**Crystals that contain manganese and their density, mean nearest-neighbour distance and maximum atomic spin moment**

The numbers below are calculated, not measured. They give density, mean nearest-neighbour distance and maximum atomic spin moment for 7 crystals that contain manganese, from PBE runs in the unnamed plane-wave code.

\begin{tabular}{lrrrr}
\hline
crystal & structure & density (g/cm³) & mean nearest-neighbour distance (Å) & max. spin moment of an atom (μB) \\
\hline
Mn3Co3Sn2 & Amm2 & 8.69 & 2.528 & 2.5 \\
MnCo2Ni & Pmm2 & 8.67 & 2.463 & 2.2 \\
MnFeNi & Fmm2 & 8.49 & 2.469 & 2.0 \\
MnFe2Co & Imm2 & 8.21 & 2.451 & 2.4 \\
Mn3Co3SbAsP & P-6 & 7.96 & 2.341 & 2.9 \\
MnCdTe2 & Pmmm & 6.59 & 2.979 & 4.3 \\
SrMnF4 & I4/mcm & 3.97 & 2.139 & 4.1 \\
\hline
\end{tabular}

Crystals with a higher density mostly have a smaller maximum atomic spin moment. It's a tendency, not a rule. It doesn't hold for every pair. Mn3Co3Sn2 has a density of 8.69 g/cm³ and MnFeNi one of 8.49 g/cm³. Still, the maximum atomic spin moment of Mn3Co3Sn2 (2.5 μB) is larger than that of MnFeNi (2.0 μB). The mean maximum atomic spin moment is 2.5 μB for the 4 crystals that contain cobalt. For all others it is 3.5 μB.